Minimum direct gap, maximum zone-centre phonon frequency without LO shift and volume per atom of crystals of three elements from calculation

For 19 crystals of three elements, the following table gives the minimum direct gap, maximum zone-centre phonon frequency without LO shift and volume per atom. These values come from calculations with LDA, carried out in CP2K.

| crystal | minimum direct gap (eV) | max. phonon at Γ, no LO shift (cm⁻¹) | volume per atom (Å³) |
|---|---|---|---|
| Si3Ge3N8 (R3) | 3.61 | 911.0 | 10.134 |
| ZrSiC2 (P3m1) | 0.64 | 861.3 | 12.826 |
| ZnSeO4 (I4_1/a) | 2.36 | 800.2 | 11.353 |
| YAlO3 (Imma) | 4.33 | 776.3 | 9.749 |
| GaInN2 (P-4m2) | 0.39 | 626.8 | 13.136 |
| Al2TlP3 (I-4m2) | 1.12 | 434.0 | 21.939 |
| Al2SbP (P3m1) | 0.33 | 417.4 | 23.943 |
| Si4Ge5Sn (I-4) | 1.22 | 406.4 | 21.712 |
| Ga7AsP6 (R3m) | 1.24 | 392.6 | 20.055 |
| Ga3AlAs4 (P-4m2) | 0.77 | 384.8 | 22.236 |
| Al2SbAs (P-4m2) | 0.81 | 365.7 | 25.250 |
| ZrCoP (half-Heusler) | 2.03 | 310.6 | 14.617 |
| Ga2TeSe (P6_3mc) | 0.31 | 295.9 | 26.580 |
| RbYS2 (R-3m) | 2.66 | 279.2 | 25.419 |
| ZrNiSn (half-Heusler) | 0.88 | 232.7 | 18.055 |
| CsSnAs (P6_3mc) | 0.47 | 213.0 | 33.539 |
| ZnCdTe2 (P-4m2) | 0.91 | 180.6 | 30.325 |
| CsLaTe2 (R-3m) | 1.81 | 145.5 | 40.706 |
| CdPbI4 (R-3m) | 2.05 | 143.6 | 36.524 |

The two ends of the table in maximum zone-centre phonon frequency without LO shift are Si3Ge3N8, with 911.0 cm⁻¹, and CdPbI4, with 143.6 cm⁻¹, the former having the highest maximum zone-centre phonon frequency without LO shift and the latter the lowest maximum zone-centre phonon frequency without LO shift. On the whole, the volume per atom and the maximum zone-centre phonon frequency without LO shift move in opposite directions: where the volume per atom is larger, the maximum zone-centre phonon frequency without LO shift is mostly lower, with some exceptions. Compare Al2SbP with ZrCoP: Al2SbP has the larger volume per atom, 23.943 Å³ against 14.617 Å³, while its maximum zone-centre phonon frequency without LO shift of 417.4 cm⁻¹ is higher than the 310.6 cm⁻¹ of ZrCoP. Ga3AlAs4 and ZrNiSn also do not follow the pattern, since Ga3AlAs4 has the larger volume per atom of the two, 22.236 Å³ to 18.055 Å³, while its maximum zone-centre phonon frequency without LO shift of 384.8 cm⁻¹ is higher than the 232.7 cm⁻¹ of ZrNiSn. The 3 crystals that contain silicon have a mean maximum zone-centre phonon frequency without LO shift of 726.2 cm⁻¹, compared with 374.9 cm⁻¹ for the remaining ones.